### Substitution energy and distance to the site's neighbours of rhodium-doped crystals

For 20 rhodium-doped crystals the table gives substitution energy and distance to the site's neighbours, each value calculated at the PET-OMat-S level with UPET.

```
crystal      crystal structure                      defect  substitution energy (eV)  mean distance to neighbours (Å)
NiSi2                 fluorite  Rh-doped, cell of 48 atoms                    -0.948                             2.54
Al6Co2Ni3Ir             I4/mmm  Rh-doped, cell of 24 atoms                    -0.802                             2.54
Al4CoNi3                P4/mmm  Rh-doped, cell of 32 atoms                    -0.802                             2.54
YNi2               cubic Laves  Rh-doped, cell of 24 atoms                    -0.575                             2.60
IrO2                  P4_2/mnm  Rh-doped, cell of 24 atoms                    -0.329                             2.01
FeCo                      R-3m  Rh-doped, cell of 32 atoms                    -0.111                             2.56
PtTeSe                   P-3m1  Rh-doped, cell of 24 atoms                    -0.044                             2.65
Cu                         fcc  Rh-doped, cell of 27 atoms                     0.036                             2.58
Ni                         fcc  Rh-doped, cell of 27 atoms                     0.154                             2.51
Au                         fcc  Rh-doped, cell of 27 atoms                     0.234                             2.90
TaCo4Ir                  F-43m  Rh-doped, cell of 24 atoms                     0.340                             2.43
Cu3Pt               Cu3Au type  Rh-doped, cell of 32 atoms                     0.632                             2.65
GaSb               zinc blende  Rh-doped, cell of 32 atoms                     0.968                             2.57
WSi2                    I4/mmm  Rh-doped, cell of 48 atoms                     1.653                             2.65
InN                   wurtzite  Rh-doped, cell of 36 atoms                     3.071                             2.03
TiO2                  I4_1/amd  Rh-doped, cell of 30 atoms                     7.886                             2.00
LiNbO3                     R3c  Rh-doped, cell of 40 atoms                     7.909                             1.99
SrTiO3                  I4/mcm  Rh-doped, cell of 40 atoms                     8.743                             2.77
LiTaO3                     R3c  Rh-doped, cell of 40 atoms                     8.993                             1.98
HfO2                    P2_1/c  Rh-doped, cell of 24 atoms                     9.765                             2.17
```

In this table the distance to the site's neighbours and the substitution energy don't show any clear relation to each other. Of all the crystals here, the distance to the site's neighbours is largest for Rh-doped Au (2.90 Å) and smallest for Rh-doped LiTaO3 (1.98 Å).

Here the defects carry no charge, and their energies assume atoms are exchanged with the pure elements.